The following 8 crystals that contain strontium were calculated with optB88-vdW. The program was SIESTA. The table shows their minimum direct gap and volume per atom.

```
crystal	structure	minimum direct gap (eV)	volume per atom (Å³)
Sr3SnI8	P3m1	2.138	44.0
SrSe	rock salt	3.108	30.9
NaSrAs	half-Heusler	1.549	30.9
Sr2IN	R-3m	2.070	27.0
SrO	P6_3/mmc	2.602	20.5
SrO	P4/nmm	3.307	16.8
SrWO4	I4_1/a	4.206	14.9
Sr2HfSnO6	C2/m	3.581	13.9
```

Of all entries, SrWO4 has the largest minimum direct gap (4.206 eV). At the other end stands NaSrAs, with 1.549 eV. An inverse trend is visible. Crystals with a larger minimum direct gap mostly show a smaller volume per atom. Compare Sr3SnI8 and NaSrAs. The minimum direct gap of Sr3SnI8 is larger, at 2.138 eV against 1.549 eV. Yet its volume per atom is larger: 44.0 Å³ against 30.9 Å³. We may divide the table into two groups. The 4 crystals that contain oxygen have a mean minimum direct gap of 3.424 eV. The others have one of 2.216 eV.